# Calculated work function and density of states near the Fermi level for films that contain aluminium

This table lists the work function and density of states near the Fermi level of 12 films that contain aluminium, calculated with PBE in CP2K 2026.2. Before the present calculations, each structure was relaxed with PBEsol.

| crystal | crystal structure | film | work function (eV) | DOS within 0.2 eV of the Fermi level (states/eV per atom) |
|---|---|---|---|---|
| Ti2Al3Ni(010) | – | 12 Å, Ni at the surface | 3.76 | 0.766 |
| ScTaAlGa(110) | Pmm2 | 4.7 Å | 4.02 | 0.983 |
| Al12W(001) | Im-3 | 11.3 Å | 4.04 | 0.392 |
| ZnAlPd(110) | half-Heusler | 10.4 Å | 4.31 | 0.422 |
| Al4CuRu(11-20) | R-3m | 8.2 Å | 4.54 | 0.467 |
| AlPt(001) | P2_13 | 9.7 Å | 4.55 | 0.320 |
| AlGa5Pt6(110) | – | 10 Å, Al at the surface | 4.61 | 0.376 |
| TiTaAl2(110) | Pmmm | 4.6 Å | 4.68 | 1.244 |
| NbAl2Ru3(010) | Cmmm | 6.4 Å | 4.69 | 0.510 |
| Al4Cu5Ir(010) | C2/m | 8.0 Å | 4.71 | 0.437 |
| Al2CoPt(010) | Pmc2_1 | 10.3 Å | 4.90 | 0.767 |
| Al5Ni2IrRu2(110) | P4mm | 8.4 Å | 4.95 | 0.607 |

No systematic connection between the work function and the density of states near the Fermi level is apparent in these data.